Computed density of states near the Fermi level and substitution energy of selected point defects in crystals that contain barium

The density of states near the Fermi level and substitution energy of 11 point defects in crystals that contain barium are given in the table below. None of these values is measured: each was calculated with PBEsol in VASP.

```
crystal    crystal structure                      defect  DOS within 0.4 eV of the Fermi level (states/eV per atom)  substitution energy (eV)
BaCu2As2              I4/mmm  Ni-doped, cell of 25 atoms                                                      0.452                     -0.38
BaPtSi3                 I4mm  Sr-doped, cell of 25 atoms                                                      0.315                     -0.09
Ba2TiRuO6              Fm-3m  Ta-doped, cell of 40 atoms                                                      0.324                     -0.07
BaSi2                 P6/mmm   Y-doped, cell of 36 atoms                                                      0.513                      0.14
BaPd2P2                 Fmmm  As-doped, cell of 30 atoms                                                      0.387                      0.15
BaMn2P2               I4/mmm  As-doped, cell of 25 atoms                                                      0.717                      0.67
BaPd2As2              I4/mmm  Co-doped, cell of 25 atoms                                                      0.566                      0.79
BaSrSi4                 P2/m  Rb-doped, cell of 24 atoms                                                      0.292                      1.61
Ba2SrSi6                 P-1  Rb-doped, cell of 36 atoms                                                      0.323                      1.74
BaRh2            cubic Laves  Rb-doped, cell of 24 atoms                                                      1.491                      2.54
Ba2TiTaO6             P4/mmm   N-doped, cell of 30 atoms                                                      0.180                      3.15
```

In this table there is no clear relationship between the density of states near the Fermi level and the substitution energy. Of the crystals in the table, N-doped Ba2TiTaO6 has the highest substitution energy (3.15 eV) and Ni-doped BaCu2As2 has the lowest substitution energy (-0.38 eV). Although the density of states near the Fermi level of Ta-doped Ba2TiRuO6 (0.324 states/eV per atom) is very close to that of Rb-doped Ba2SrSi6 (0.323 states/eV per atom), the substitution energy is quite different: -0.07 eV against 1.74 eV.

All defects considered here are neutral, and the energies refer to exchanging atoms with the pure elements.